The formation energy, volume per atom, linear thermal expansion coefficient at 300 K and Young's modulus below were calculated for 12 crystals of space group Imm2 with PBEsol, using VASP.

```
crystal    formation energy (eV/atom)  volume per atom (Å³)  linear thermal expansion at 300 K (×10⁻⁶/K)  Young's modulus (GPa)
B3P2N                          −0.429                  9.51                                          3.5                    437
Al3AsP2                        −0.525                 21.24                                          3.2                    111
Ga3Sb2P                        −0.180                 25.41                                          6.2                     92
AlGaInSb3                      −0.082                 30.76                                          4.3                     67
Al2InP3                        −0.448                 21.93                                          3.4                    105
Mg4H5F3                        −1.447                 10.44                                          8.2                     96
Ga2InP3                        −0.325                 21.72                                          4.9                    112
Sc3AlN4                        −1.742                 12.39                                          6.8                    194
Al2InSb3                       −0.096                 30.95                                          4.3                     66
AlIn2As3                       −0.272                 26.27                                          4.8                     78
In3Sb2P                        −0.093                 31.27                                          5.1                     61
AlCuPt                         −0.613                 13.38                                         11.6                    177
```

Young's modulus ranges from 61 GPa for In3Sb2P to 437 GPa for B3P2N. A higher Young's modulus tends to go with a smaller volume per atom. Against this tendency, the Young's modulus of Ga2InP3 exceeds that of Mg4H5F3 (112 GPa against 96 GPa), while its volume per atom is larger: 21.72 Å³ against 10.44 Å³. Averaged over the 6 crystals that contain indium, the Young's modulus is 82 GPa. Over the remaining crystals it is 184 GPa.